Results for crystals of three elements: elastic constant C11, formation energy, effective electron mass and volume per atom

Listed below are 8 crystals of three elements with their elastic constant C11, formation energy, effective electron mass and volume per atom. All values were calculated with r2SCAN+D3(BJ), using the unnamed code.

| crystal | structure | C11 (GPa) | formation energy (eV/atom) | electron mass (mₑ) | volume per atom (Å³) |
|---|---|---|---|---|---|
| CdSnP2 | I-42d | 95.0 | -0.1677 | 0.075 | 25.131 |
| Ga2TeSe | P-6m2 | 90.2 | -0.5192 | 0.132 | 27.381 |
| YTlO3 | R32 | 233.0 | -2.3148 | 0.294 | 14.472 |
| Ca6GaN5 | P6_3/mcm | 159.7 | -1.0388 | 0.378 | 17.032 |
| Na6CdBr8 | Fm-3m | 44.6 | -1.8233 | 0.432 | 26.913 |
| WTeSe | P-6m2 | 172.2 | -0.3179 | 0.435 | 22.863 |
| Na6CdI8 | Fm-3m | 34.8 | -1.5302 | 0.445 | 34.127 |
| MoTeSe | P-6m2 | 157.4 | -0.4956 | 0.646 | 22.812 |

At the top of the range in elastic constant C11 stands YTlO3, with 233.0 GPa. At the bottom stands Na6CdI8, with 34.8 GPa. Crystals with a larger volume per atom mostly have a lower elastic constant C11. Not every pair follows the tendency. Ga2TeSe has a larger volume per atom than Na6CdBr8 (27.381 Å³ and 26.913 Å³), but its elastic constant C11 is higher (90.2 GPa and 44.6 GPa). Among the crystals, the 3 that contain cadmium average 58.1 GPa in elastic constant C11. The others average 162.5 GPa.